Calculations with PBE+D3(BJ), carried out in CP2K 2026.2, gave the density, band gap and lattice parameter a of 8 crystals with the fluorite structure shown in the table. Calculations with PBE+D3(BJ) generally underestimate band gaps relative to measurement.

| crystal | density (g/cm³) | band gap (eV) | a (Å) |
|---|---|---|---|
| CaF2 | 3.14 | 7.2 | 5.4891 |
| SrF2 | 4.16 | 6.8 | 5.8532 |
| BaCl2 | 3.45 | 5.4 | 7.3753 |
| SrCl2 | 3.07 | 5.2 | 6.9964 |
| SiO2 | 4.21 | 2.0 | 4.5586 |
| CeO2 | 7.08 | 1.9 | 5.4462 |
| CuCl2 | 3.90 | 0.0 | 6.1193 |
| AgF2 | 6.09 | 0.0 | 5.4189 |

- Of the crystals in the table, BaCl2 had the largest lattice parameter a (7.3753 Å) and SiO2 the smallest lattice parameter a (4.5586 Å).
- Crystals with a higher density generally had a smaller lattice parameter a, although the trend was not strict.
- For CeO2 and SiO2, the relation was reversed: CeO2 had the higher density (7.08 g/cm³, compared with 4.21 g/cm³), yet its lattice parameter a (5.4462 Å) was larger than that of SiO2 (4.5586 Å).
- Another exception concerned CuCl2 and CaF2. The density of CuCl2, 3.90 g/cm³, was higher than the 3.14 g/cm³ of CaF2, whereas its lattice parameter a, 6.1193 Å, was larger than the 5.4891 Å found for CaF2.
- A mean lattice parameter a of 6.8303 Å was found for the 3 crystals that contain chlorine, against 5.3532 Å for the others.